The table below holds calculated values of maximum gap near the Fermi level and maximum atomic spin moment for 10 point defects in crystals that contain oxygen. All of them come from PBE0 runs in VASP. The calculations start from structures already relaxed with r2SCAN.

```
crystal,crystal structure,defect,max. gap near the Fermi level (eV),max. spin moment of an atom (μB)
Li2TaNbO6,R3,"Zn-doped, cell of 40 atoms",4.4,0.222
ScAlO3,R3c,"H interstitial, cell of 71 atoms",6.3,0.239
Ba6Ni5O15,R32,"Pt-doped, cell of 26 atoms",3.0,1.699
MgSiO3,R3c,"Mg vacancy, cell of 39 atoms",6.2,0.309
Mg5ZnO6,C2/m,"N-doped, cell of 24 atoms",3.1,0.491
K3NbO8,I-42m,16.7% Ca,3.5,0.458
WO3,ReO3 type,"N-doped, cell of 32 atoms",0.9,0.605
Ta3VO10,Pm,5% N,2.2,0.568
KAlSiO4,P31c,25% Ba,5.0,0.062
Cu2O,Pn-3m,"Ni-doped, cell of 24 atoms",2.5,0.755
```

A larger maximum gap near the Fermi level tends to go with a smaller maximum atomic spin moment. The H interstitial in ScAlO3 and KAlSiO4 with 25% Ba go against this tendency: the H interstitial in ScAlO3 has the larger maximum gap near the Fermi level (6.3 eV against 5.0 eV), yet its maximum atomic spin moment is larger (0.239 μB against 0.062 μB).

Pt-doped Ba6Ni5O15 and N-doped WO3 also break the tendency: Pt-doped Ba6Ni5O15 has the larger maximum gap near the Fermi level (3.0 eV against 0.9 eV), yet its maximum atomic spin moment is larger than that of N-doped WO3 (1.699 μB against 0.605 μB). The maximum gap near the Fermi level peaks at 6.3 eV for the H interstitial in ScAlO3 and bottoms out at 0.9 eV for N-doped WO3.